The table lists the volume per atom, density and formation energy of 12 crystals that contain titanium, calculated with r2SCAN+SOC in the unnamed code.

<table>
<tr><th>crystal</th><th>structure</th><th>volume per atom (Å³)</th><th>density (g/cm³)</th><th>formation energy (eV/atom)</th></tr>
<tr><td>Ti2CN</td><td>Pmmn</td><td>9.79</td><td>5.2</td><td>−1.5389</td></tr>
<tr><td>HfTi2N3</td><td>P2/m</td><td>10.27</td><td>8.5</td><td>−1.9017</td></tr>
<tr><td>Ti4C3</td><td>Cmmm</td><td>11.51</td><td>4.7</td><td>−0.9640</td></tr>
<tr><td>ZrTiC2</td><td>P-3m1</td><td>11.62</td><td>5.8</td><td>−0.9884</td></tr>
<tr><td>Ti2N</td><td>CdI2 type</td><td>12.34</td><td>4.9</td><td>−1.4355</td></tr>
<tr><td>TiMoSi4</td><td>P4/mmm</td><td>13.66</td><td>5.2</td><td>−0.4081</td></tr>
<tr><td>Ti3N</td><td>P6_322</td><td>13.78</td><td>4.7</td><td>−1.0919</td></tr>
<tr><td>TiVSi2Ge2</td><td>F222</td><td>14.14</td><td>5.9</td><td>−0.3378</td></tr>
<tr><td>TiNb2Ru3</td><td>P4/mmm</td><td>15.29</td><td>9.7</td><td>−0.4412</td></tr>
<tr><td>TiTaAl4</td><td>Amm2</td><td>15.78</td><td>5.9</td><td>−0.3823</td></tr>
<tr><td>TiAl2</td><td>I4/mmm</td><td>15.99</td><td>3.5</td><td>−0.2859</td></tr>
<tr><td>Ti2Ta</td><td>Cmcm</td><td>17.55</td><td>8.7</td><td>0.0864</td></tr>
</table>

Sorting by formation energy roughly sorts by volume per atom too: a higher formation energy mostly goes with a larger volume per atom. The tendency does not hold for Ti4C3 and Ti2N. With a formation energy of −0.9640 eV/atom against −1.4355 eV/atom, Ti4C3 still has a volume per atom of 11.51 Å³, which is smaller than the 12.34 Å³ of Ti2N.